# Calculated minimum direct gaps of crystals that contain zirconium

We calculated the minimum direct gaps of 15 crystals that contain zirconium. The calculations used TASK and were run in VASP 6.6.1. All structures come from an earlier relaxation with r2SCAN. The calculations do not give the mean atomic mass. It is derived from the formula of each crystal.

```
crystal,minimum direct gap (eV),mean atomic mass (u)
ZrZnF6 (R-3),7.4,33.82
ZrO2 (P4_2/nmc),5.4,41.07
ZrZnO3 (R-3),5.2,40.92
ZrO2 (P2_1/c),4.9,41.07
ZrSnO4 (Pc),4.7,45.66
BaZrO3 (cubic perovskite),4.6,55.31
ZrHf2GeO8 (C2/m),3.8,54.07
ZrTiO4 (Pc),3.8,33.85
ZrHf2TiO8 (Immm),3.6,52.01
ZrHf2TiO8 (C2/m),3.5,52.01
Zr3Ge3N8 (R-3m),2.5,43.12
ZrTiGe2O8 (Immm),2.5,34.36
ZrTiSi2O8 (Immm),2.3,26.94
Mg2ZrTiO6 (P4/mmm),2.2,28.37
ZrS2 (Fd-3m),1.3,51.78
```

ZrZnF6 has the largest minimum direct gap in the table, 7.4 eV. ZrS2 has the smallest, 1.3 eV. No clear link between the minimum direct gap and the mean atomic mass appears in these results. The mean minimum direct gap is 3.0 eV for the 6 crystals that contain titanium, and 4.4 eV for the others.